Each row of the table is one of 11 point defects in crystals that contain phosphorus. The substitution energy and distance to the site's neighbours are given for each. The calculations used SevenNet-l3i5 and were run in SevenNet.

| crystal | crystal structure | defect | substitution energy (eV) | mean distance to neighbours (Å) |
|---|---|---|---|---|
| CsBa2PI2 | P-6m2 | Te-doped, cell of 24 atoms | 0.89 | 3.638 |
| Na9Sb2P | Immm | S-doped, cell of 24 atoms | -1.12 | 3.455 |
| CaLiP | P-62m | In-doped, cell of 27 atoms | 1.17 | 3.062 |
| GaAlP2 | R3m | Se-doped, +4.5% biaxial strain in the (0001) plane, cell of 28 atoms | -0.61 | 2.592 |
| ZrCuSiP | P4/nmm | Zn-doped, cell of 32 atoms | 0.56 | 2.530 |
| InP | zinc blende | Hf-doped, cell of 32 atoms | -0.82 | 2.509 |
| Al2SbP | P-4m2 | Si-doped, cell of 32 atoms | 0.65 | 2.486 |
| AlInSbP | Cm | Fe-doped, cell of 24 atoms | 1.56 | 2.450 |
| AlGaInP3 | P3m1 | Zn-doped, cell of 24 atoms | 0.88 | 2.415 |
| Al4Ga3P7 | R3m | Zn-doped, cell of 42 atoms | 0.41 | 2.390 |
| GaIn3P4 | Amm2 | Fe-doped, cell of 32 atoms | 1.09 | 2.243 |

In this set, Fe-doped AlInSbP has the highest substitution energy: 1.56 eV. S-doped Na9Sb2P lies at the other end, with -1.12 eV. Now compare distance to the site's neighbours and substitution energy. In this table there is no clear relation between them. Take Hf-doped InP and Si-doped Al2SbP. By distance to the site's neighbours they are almost twins, at 2.509 Å and 2.486 Å. By substitution energy they differ clearly, at -0.82 eV and 0.65 eV. These are neutral defects. Their energies are given for atoms exchanged with the pure elements.